For 8 crystals of space group I-4m2 that contain carbon, we calculated maximum zone-centre phonon frequency without LO shift, lattice parameter a, density and formation energy with PBEsol, using the unnamed code. The results are given in the following table.

```
crystal,"max. phonon at Γ, no LO shift (cm⁻¹)",a (Å),density (g/cm³),formation energy (eV/atom)
Si4SnC5,876.27,3.1689,4.270,0.003
TiSiC,881.46,4.4098,4.218,-0.047
HfSi4C5,861.85,3.1608,5.142,-0.124
NbVC,777.97,4.2351,6.830,-0.362
Zr2Mo2CN,674.61,4.4376,7.869,-0.548
TaNb2VC4,684.04,4.3855,9.193,-0.580
ZrTi2WC4,695.81,4.3975,8.197,-0.696
Hf4CN2,590.02,4.5215,13.433,-1.370
```

The maximum zone-centre phonon frequency without LO shift and the density tend to move in opposite directions: a higher maximum zone-centre phonon frequency without LO shift usually comes with a lower density. Not every pair follows the rule. For TaNb2VC4 the maximum zone-centre phonon frequency without LO shift is 684.04 cm⁻¹ and for Zr2Mo2CN it is 674.61 cm⁻¹, yet the density of TaNb2VC4 (9.193 g/cm³) is higher than that of Zr2Mo2CN (7.869 g/cm³). If the table is split into the 3 crystals that contain silicon and the remainder, the mean maximum zone-centre phonon frequency without LO shift is 873.19 cm⁻¹ in the first group and 684.49 cm⁻¹ in the second. The highest maximum zone-centre phonon frequency without LO shift in the table belongs to TiSiC, at 881.46 cm⁻¹, and the lowest to Hf4CN2, at 590.02 cm⁻¹.